Calculated band gap and effective hole mass of crystals of space group Pmm2 that contain germanium

The table below holds the band gap and effective hole mass for 7 crystals of space group Pmm2 that contain germanium. All values are computed with PBE in GPAW.

```
crystal         band gap (eV)  hole mass (mₑ)
Si11Ge                    0.6             0.2
Hf2PdPtSiGe               0.7             0.4
GePb3Te2SeS               0.6             0.2
HfSi2Ge2Sn3O16            1.5             1.5
Ti2PdPtSiGe               0.8             0.8
Hf3Si2Ge2SnO16            1.6             1.7
Zr2PdPtSiGe               0.8             0.5
```

On the whole, a larger effective hole mass goes with a larger band gap in this table. I split the table into the 3 crystals that contain hafnium and the others. The mean band gap is 1.3 eV for the first group and 0.7 eV for the second.